The table lists gap between filled and empty levels and maximum atomic spin moment for 9 point defects in crystals that contain zinc, calculated with HSE06 in VASP 6.6.1. The calculations start from structures that had previously been relaxed with r2SCAN.

```
crystal    crystal structure                                             defect  gap between filled and empty levels (eV)  max. spin moment of an atom (μB)
Mg2ZnO3                P-3m1                         Cu-doped, cell of 54 atoms                                     2.281                               0.7
ScZnInO4                 R3m                       Zn vacancy, cell of 27 atoms                                     1.714                               0.6
Cu2ZnSnS4                I-4                         Mn-doped, cell of 32 atoms                                     1.297                               4.4
ZnCu2O4               I4_1/a                Zn-on-Cu antisite, cell of 28 atoms                                     1.246                               0.2
ZnS                   P6_3mc                         Re-doped, cell of 48 atoms                                     1.143                               0.7
ZnCu2GeS4             Pmn2_1                         Cl-doped, cell of 32 atoms                                     0.964                               0.2
Mg2ZnCdO4                 Cm         Zn vacancy (site 1 of 2), cell of 31 atoms                                     0.000                               0.4
MgZnSe2                 P3m1                                           11.1% Ga                                     0.000                               0.2
Mg5ZnS6                 C2/m  Mg-on-S antisite (next to 6 Mg), cell of 24 atoms                                     0.000                               0.0
```

As a rule, though not without exceptions, the maximum atomic spin moment is larger for crystals whose gap between filled and empty levels is larger. The comparison of the Zn-on-Cu antisite in ZnCu2O4 with the Zn vacancy in Mg2ZnCdO4 runs against the tendency: the gap between filled and empty levels of the Zn-on-Cu antisite in ZnCu2O4 is larger (1.246 eV against 0.000 eV), whereas its maximum atomic spin moment is smaller (0.2 μB against 0.4 μB). The mean maximum atomic spin moment is 1.6 μB for the 3 crystals that contain copper and 0.4 μB for all other entries.